# Computed effective electron mass and minimum direct gap of crystals of space group C2

The table lists the effective electron mass and minimum direct gap of 9 crystals of space group C2, calculated with mBJ in VASP. A prior r2SCAN relaxation fixes the structures used here. The mean atomic mass does not come from the calculations. It follows directly from the formula.

| crystal | mean atomic mass (u) | electron mass (mₑ) | minimum direct gap (eV) |
|---|---|---|---|
| Y3Ta2Al3O14 | 42.43 | 2.06 | 4.6 |
| WSnO5 | 54.65 | 1.69 | 3.5 |
| Nb2Pb3O8 | 71.95 | 1.48 | 4.2 |
| K2GePbO4 | 52.75 | 1.40 | 4.3 |
| SnC3O8 | 23.56 | 0.88 | 4.8 |
| Zr3Si3N8 | 33.57 | 0.83 | 2.3 |
| Si2GeO6 | 24.98 | 0.64 | 7.5 |
| Si2CO6 | 18.24 | 0.60 | 8.9 |
| Mg3Zn3In4N8 | 46.69 | 0.15 | 0.9 |

In general, where the minimum direct gap is larger, the mean atomic mass is lower. The trend fails for Nb2Pb3O8 against Mg3Zn3In4N8: Nb2Pb3O8 leads in minimum direct gap (4.2 eV against 0.9 eV), but its mean atomic mass is higher (71.95 u against 46.69 u). K2GePbO4 also breaks the pattern. It has the larger minimum direct gap (4.3 eV against 2.3 eV for Zr3Si3N8), yet its mean atomic mass is higher (52.75 u against 33.57 u). Crystals that contain silicon, 3 in all, average 6.2 eV in minimum direct gap, against 3.7 eV for the remainder. At 8.9 eV, the minimum direct gap of Si2CO6 is the largest in the set. Mg3Zn3In4N8 has the smallest, 0.9 eV.